The volume per atom, elastic constant C44 and Young's modulus of crystals of four elements

Here I collect 16 crystals of four elements and give their volume per atom, elastic constant C44 and Young's modulus, each calculated with PBEsol using VASP 6.6.1.

```
crystal	volume per atom (Å³)	C44 (GPa)	Young's modulus (GPa)
Sr2HfSnO6 (P4/m)	13.386	93	241
YScIn2N4 (R-3m)	12.645	77	247
NaScTi2O6 (Fm-3m)	10.998	76	249
Mg2TiSnO6 (R3)	10.778	73	206
GaIn2AsP2 (I-4m2)	24.394	44	88
MgSnPbSe3 (P3m1)	25.157	41	74
AlGa2As2N (P3m1)	18.339	39	102
AlGa3SbP3 (R3m)	22.151	39	110
Zn2AlAgS4 (I-42m)	19.948	38	75
Al4Bi2SbAs (P-42m)	28.800	35	70
ZnInPS (R3m)	22.555	27	82
GaInAg2Te4 (I-4)	31.393	22	43
RbSn2AsBr2 (P-6m2)	31.155	20	34
CsSn2AsBr2 (P-6m2)	32.371	20	33
Mg2HgTe2Se (P3m1)	31.290	11	35
CsRbPtI6 (F-43m)	39.175	8	15
```

As a tendency, the volume per atom falls as the Young's modulus rises in this table. Compare YScIn2N4 with Mg2TiSnO6. Although YScIn2N4 has the higher Young's modulus, 247 GPa against 206 GPa, its volume per atom of 12.645 Å³ is larger than that of Mg2TiSnO6, 10.778 Å³. Of the crystals in the table, 3 contain oxygen. Their mean Young's modulus is 232 GPa, while the others average 78 GPa. I find the highest Young's modulus for NaScTi2O6, 249 GPa, and the lowest for CsRbPtI6, 15 GPa.